The following table reports calculated lattice parameter c and volume per atom for 8 crystals of space group Pm that contain oxygen, obtained with LDA in Quantum ESPRESSO.

```
crystal     c (Å)  volume per atom (Å³)
SiGePb2O8  9.5178                  10.9
TaNbV2O8   9.2752                  10.5
ZrHfTi2O8  9.1925                  18.3
ZrTi3O8    9.1219                  17.1
TaNbO5     6.7102                  13.4
ZrMoO5     6.3607                  13.1
Pb2SeSO6   6.3167                  14.3
TaVO5      6.2866                  11.9
```

Across the crystals listed, the volume per atom gives no reliable indication of the lattice parameter c. The lattice parameter c ranges from 6.2866 Å for TaVO5 to 9.5178 Å for SiGePb2O8.